Calculated net spin moment per atom and lattice parameter a (method MS2, code GPAW) are tabulated for 6 crystals of the CsCl type.

| crystal | net moment per atom (μB) | a (Å) |
|---|---|---|
| MnHg | 2.0 | 3.2889 |
| MnAu | 2.1 | 3.1884 |
| TiAu | 0.5 | 3.2437 |
| MnZn | 1.4 | 2.9463 |
| MnPd | 2.3 | 3.0936 |
| FeW | 0.9 | 2.9890 |

The largest net spin moment per atom belongs to MnPd and the smallest net spin moment per atom to TiAu. No systematic dependence of the net spin moment per atom on the lattice parameter a is apparent.